Summary: change in volume per atom and distance to the site's neighbours of point defects in crystals that contain oxygen

I calculated the change in volume per atom and distance to the site's neighbours of 12 point defects in crystals that contain oxygen with PBEsol, using the unnamed plane-wave code, and the values are collected below.

```
crystal    crystal structure                      defect  change in volume (%)  mean distance to neighbours (Å)
In2Si2O7                C2/m   H-doped, cell of 44 atoms                 1.503                           1.5330
SnSiO4                   I-4                     12.5% F                 8.520                           1.6237
Al2CoO4               spinel  Ga-doped, cell of 56 atoms                 0.139                           1.8687
WO3                   P6/mmm                    16.7% Pt                −0.371                           1.9153
ZnO                 wurtzite                     12.5% N                −0.262                           1.9270
Sr2LaRuO6                R-3  Hf-doped, cell of 40 atoms                −3.901                           2.0952
HfPbO3                  Pbam  In-doped, cell of 40 atoms                −1.002                           2.2953
HfSiO4                  Cmmm                       25% P                17.382                           2.3409
RuO2                    Pa-3                      25% Bi                13.717                           2.3460
Ta2O5                   Pmmn                     2.5% As                 1.796                           2.3938
Sr3MoO6               P2_1/c  Se-doped, cell of 40 atoms                 3.399                           2.6281
CsAuO                 I4/mmm                     8.33% F                 1.035                           2.6685
```

In this table I see no clear relation between the change in volume per atom and the distance to the site's neighbours.